The table lists maximum gap near the Fermi level and maximum shift of a host atom for 8 sulfur interstitials, calculated with r2SCAN in the unnamed code.

\begin{tabular}{lrrrr}
\hline
crystal & crystal structure & defect & max. gap near the Fermi level (eV) & max. shift of a host atom (Å) \\
\hline
Cd4SeS3 & P3m1 & S interstitial, cell of 33 atoms & 0.9 & 1.17 \\
ZnS & R3m & S interstitial, cell of 31 atoms & 1.9 & 1.22 \\
Ga3In2P3S3 & Pmm2 & S interstitial, cell of 34 atoms & 1.7 & 1.35 \\
MnS & I-4m2 & S interstitial, cell of 33 atoms & 0.7 & 0.44 \\
MgS & rock salt & S interstitial, cell of 33 atoms & 3.1 & 0.96 \\
Zn3TeSeS & P3m1 & S interstitial, cell of 37 atoms & 0.8 & 0.93 \\
MgZnCd2TeS3 & Pm & S interstitial, cell of 33 atoms & 1.4 & 0.92 \\
CrCuS2 & R3m & S interstitial, cell of 29 atoms & 0.6 & 0.62 \\
\hline
\end{tabular}

- The maximum gap near the Fermi level spans from 0.6 eV for the S interstitial in CrCuS2 to 3.1 eV for the S interstitial in MgS.
- Crystals whose maximum shift of a host atom is larger tend to have a larger maximum gap near the Fermi level as well.
- This does not hold for the S interstitial in Ga3In2P3S3 and the S interstitial in MgS. Although the S interstitial in Ga3In2P3S3 has the larger maximum shift of a host atom (1.35 Å against 0.96 Å), its maximum gap near the Fermi level of 1.7 eV is smaller than the 3.1 eV of the S interstitial in MgS.